### Niobium-doped crystals: distance to the site's neighbours, change in volume per atom and substitution energy

Below you find the distance to the site's neighbours, change in volume per atom and substitution energy of 7 niobium-doped crystals. None of these values were measured. They were calculated with MACE-MPA-0 in MACE.

```
crystal   crystal structure                      defect  mean distance to neighbours (Å)  change in volume (%)  substitution energy (eV)
HfO2               P4_2/nmc  Nb-doped, cell of 24 atoms                           1.9513                  -0.4                       2.8
TiO2               I4_1/amd  Nb-doped, cell of 30 atoms                           2.0138                   2.2                       1.5
Hf3TiO8               P-43m  Nb-doped, cell of 48 atoms                           1.9111                   0.6                       0.8
HfTi3C3N                R3m  Nb-doped, cell of 32 atoms                           2.2201                   0.6                       0.4
TaAgS3                 Cmcm  Nb-doped, cell of 30 atoms                           2.5865                   0.1                       0.1
TiAl6W               P4/mmm  Nb-doped, cell of 32 atoms                           2.7811                   0.0                      -0.2
Ir3RuO8                Cmmm  Nb-doped, cell of 24 atoms                           2.0184                   1.4                      -4.9
```

The substitution energy is highest for Nb-doped HfO2. Its value is 2.8 eV. The substitution energy is lowest for Nb-doped Ir3RuO8. Its value is -4.9 eV. There is a tendency in the table. Crystals with a higher substitution energy generally show a smaller distance to the site's neighbours. It holds for most crystals, but not necessarily for all. Here is one exception. The substitution energy of Nb-doped TaAgS3 is 0.1 eV, and that of Nb-doped Ir3RuO8 is -4.9 eV. So Nb-doped TaAgS3 has the higher substitution energy. But the distance to the site's neighbours of Nb-doped TaAgS3 is larger: 2.5865 Å, compared with 2.0184 Å for Nb-doped Ir3RuO8. The table contains 3 crystals that contain hafnium. For these, the mean substitution energy comes to 1.3 eV. For all others it comes to -0.9 eV. Two points about the defects. They carry no charge. Their energies are for atoms exchanged with the pure elements.